## Films that contain oxygen: ionisation energy, mean nearest-neighbour distance and electron affinity

The following table gives calculated values of ionisation energy, mean nearest-neighbour distance and electron affinity for 11 films that contain oxygen. All calculations used PBE and were run in VASP.

| crystal | crystal structure | film | ionisation energy (eV) | mean nearest-neighbour distance (Å) | electron affinity (eV) |
|---|---|---|---|---|---|
| CsClO3(100) | Pmn2_1 | 16.4 Å | 6.29 | 1.85 | 1.067 |
| NaGdO2(001) | I4_1/amd | 8.0 Å | 3.97 | 2.29 | 1.527 |
| MgO(001) | rock salt | 12.7 Å | 5.23 | 2.12 | 1.626 |
| Ga2O3(0001) | R-3c | 4.5 Å | 6.18 | 1.85 | 3.961 |
| WPbO4(001) | I4_1/a | 12.2 Å | 7.33 | 1.93 | 4.057 |
| Mg3CdO4(010) | C2/m | 4.6 Å | 4.24 | 2.10 | 4.100 |
| AlGaAg2O4(11-20) | P-3m1 | 4.5 Å | 5.41 | 1.90 | 4.227 |
| TiO2(001) | P2_1/c | 7.5 Å | 7.64 | 1.84 | 4.817 |
| Zn2SnO4(010) | Pbam | 9.7 Å | 6.18 | 1.96 | 4.853 |
| MgTaNbO6(100) | P4_2nm | 4.8 Å | 8.00 | 1.88 | 4.915 |
| Li2NbBiO6(11-20) | R-3 | 10.5 Å | 7.12 | 1.96 | 6.248 |

At one end of the mean nearest-neighbour distance range stands NaGdO2(001) with 2.29 Å. At the other end stands TiO2(001) with 1.84 Å. The mean nearest-neighbour distance and the ionisation energy tend to run in opposite directions: where the mean nearest-neighbour distance is larger, the ionisation energy is usually lower.

An exception: WPbO4(001) has a larger mean nearest-neighbour distance than Ga2O3(0001) (1.93 Å and 1.85 Å), but the ionisation energy of WPbO4(001), 7.33 eV, is higher than that of Ga2O3(0001), 6.18 eV. A further exception is Li2NbBiO6(11-20). Its mean nearest-neighbour distance is larger than that of AlGaAg2O4(11-20) (1.96 Å against 1.90 Å), yet its ionisation energy is higher (7.12 eV against 5.41 eV).